This table gives calculated values of change in volume per atom and maximum gap near the Fermi level for 13 point defects in crystals that contain gallium. The calculations were done with r2SCAN+D3(BJ) in the unnamed code.

```
crystal      crystal structure                      defect  change in volume (%)  max. gap near the Fermi level (eV)
AlGa3O6                     R3  Sn-doped, cell of 40 atoms                  2.91                                3.63
AlGaO3                     R-3                      25% Zn                  2.41                                4.20
GaCd2AgTe4               I-42m  Sn-doped, cell of 32 atoms                  2.08                                0.54
GaP                zinc blende  Mo-doped, cell of 32 atoms                  0.30                                0.42
GaS                       R-3m                    7.14% Al                  0.06                                1.97
Sc5GaN6                  P-3m1  Hf-doped, cell of 48 atoms                  0.00                                0.56
GaSe                  P6_3/mmc  Fe-doped, cell of 32 atoms                 -0.11                                0.46
GaInTeSe                   R3m                    6.25% Si                 -0.24                                0.86
AlGa5In2Se8               P3m1  Si-doped, cell of 64 atoms                 -0.25                                0.96
YGaO3                   P6_3cm  Al-doped, cell of 30 atoms                 -0.85                                3.81
Al2GaTe3                  C2/m  Si-doped, cell of 36 atoms                 -0.93                                1.50
GaCuHg2S4                  I-4                      25% Ag                 -1.54                                0.53
AlGa3P4                  P-4m2   C-doped, cell of 32 atoms                 -2.98                                1.70
```

The change in volume per atom ranges from -2.98 % for C-doped AlGa3P4 up to 2.91 % for Sn-doped AlGa3O6. Knowing the change in volume per atom of a crystal in this table tells us little about its maximum gap near the Fermi level. Among the crystals in the table, 3 contain oxygen. Their mean change in volume per atom is 1.49 %, whereas the mean for the others is -0.36 %.